Listed below are 10 crystals that contain silver together with their volume per atom and effective electron mass. These values were obtained from optB88-vdW calculations in SIESTA 5.4.2.

```
crystal,volume per atom (Å³),electron mass (mₑ)
LiTaNbAgO6 (C2),13.24,1.111
LiAg3Cl4 (P-43m),25.70,0.378
AgHgAsS3 (Cc),23.02,0.576
Li5AgSO2 (P4/mmm),13.62,0.960
Na5Ag3O4 (I4/mmm),16.02,0.665
CdAgAsS3 (Cc),22.56,0.391
Li3AgCl4 (Pm-3m),19.10,0.328
CaMgInAgSe4 (I-4),29.73,0.173
Cu3AgO2 (R-3m),14.61,1.034
Ag3AuCl4 (P-43m),27.51,0.255
```

Of the crystals in the table, LiTaNbAgO6 has the largest effective electron mass, at 1.111 mₑ, and CaMgInAgSe4 has the smallest, at 0.173 mₑ. A tendency is apparent: where the effective electron mass is larger, the volume per atom is usually smaller. One exception is AgHgAsS3, compared with Li3AgCl4. Although the effective electron mass of AgHgAsS3 is larger (0.576 mₑ against 0.328 mₑ), its volume per atom (23.02 Å³) is larger than that of Li3AgCl4 (19.10 Å³). Averaged over the 4 crystals that contain oxygen, the effective electron mass is 0.943 mₑ. For the others, the average is 0.350 mₑ.